### Computed effective hole mass and effective electron mass for crystals that contain lead

Using PBEsol+U in SIESTA, we calculated the effective hole mass and effective electron mass of 8 crystals that contain lead, and the results are collected in the table below. Before any of these values were calculated, the structures were relaxed using PBE.

```
crystal,structure,hole mass (mₑ),electron mass (mₑ)
HfTi2Pb3O9,P4mm,0.6,0.332
ZrTi2Pb3O9,P4mm,0.6,0.332
Ti2SnPb3O9,P4mm,0.7,0.491
TiSnPb2O6,R3m,0.9,0.420
PbZrO3,I4/m,1.2,0.406
HfPbO3,I4/m,1.2,0.389
PbTiO3,I4/m,1.3,2.325
SnPbO3,I4/m,3.5,0.506
```

Where the effective hole mass is larger, the effective electron mass is usually larger as well. The trend is not without exceptions. The effective hole mass of HfPbO3 is larger than that of Ti2SnPb3O9, 1.2 mₑ compared with 0.7 mₑ, but the effective electron mass of HfPbO3 is smaller: 0.389 mₑ against 0.491 mₑ.